Crystals that contain silicon: mean nearest-neighbour distance and Young's modulus

Here we have 11 crystals that contain silicon, and the table gives their mean nearest-neighbour distance and Young's modulus as we calculate them with PET-OMat-S in UPET 0.3.1.

| crystal | mean nearest-neighbour distance (Å) | Young's modulus (GPa) |
|---|---|---|
| Ca3SiGe5 (R3) | 2.685 | 83.31 |
| Nb4Al6Ag3Si3 (Pmm2) | 2.661 | 172.63 |
| W4MoSi7Ge3 (Cm) | 2.621 | 350.81 |
| Ta3Si4As2 (C222) | 2.588 | 243.12 |
| SiSn (I2_12_12_1) | 2.524 | 82.73 |
| ZrNiSi4 (R-3m) | 2.400 | 161.14 |
| Si7Ge (P-4m2) | 2.376 | 142.91 |
| Si6Sn5C (Cm) | 2.354 | 23.46 |
| ZrTaCo4Si4 (Cmmm) | 2.351 | 237.81 |
| TaSi2Ge2C (P3m1) | 2.188 | 66.30 |
| Si7GeC6 (Imm2) | 1.931 | 335.70 |

If we scan the Young's modulus column, W4MoSi7Ge3 comes out on top and Si6Sn5C ends up at the bottom. Sorting by mean nearest-neighbour distance doesn't sort the crystals by Young's modulus in any clear way. For Si6Sn5C we find a mean nearest-neighbour distance of 2.354 Å and a Young's modulus of 23.46 GPa. For ZrTaCo4Si4 the mean nearest-neighbour distance is about the same, 2.351 Å, but the Young's modulus is clearly different, 237.81 GPa.